A table of Fermi velocity and density of states near the Fermi level for crystals that contain oxygen

Here we look at 9 crystals that contain oxygen. Their Fermi velocity and density of states near the Fermi level, given in the table, come from calculations with LDA carried out in FLEUR. Before these calculations, the structures were relaxed with PBE, a different method.

\begin{tabular}{lrrr}
\hline
crystal & structure & mean Fermi velocity (×10⁵ m/s) & DOS within 0.2 eV of the Fermi level (states/eV per atom) \\
\hline
Hf2CO & R-3m & 6.825 & 0.3 \\
LiInTeO & Pmm2 & 4.475 & 0.3 \\
LiTiO2 & P4/mmm & 5.405 & 0.3 \\
Zr2CO & R-3m & 6.422 & 0.3 \\
Cu2SeO & P-4m2 & 4.653 & 0.4 \\
ZnCuO2 & P-6m2 & 2.929 & 0.5 \\
CuO & P4\_2/mmc & 3.001 & 0.6 \\
CdCuO2 & R3m & 1.878 & 0.8 \\
EuAgO2 & R-3m & 0.853 & 1.2 \\
\hline
\end{tabular}

If we order the crystals by Fermi velocity, the density of states near the Fermi level mostly decreases along the list, so a higher Fermi velocity tends to come with a lower density of states near the Fermi level. A case that runs against it is Cu2SeO, whose Fermi velocity of 4.653 ×10⁵ m/s exceeds the 4.475 ×10⁵ m/s of LiInTeO, while its density of states near the Fermi level of 0.4 states/eV per atom is higher than the value for LiInTeO, 0.3 states/eV per atom.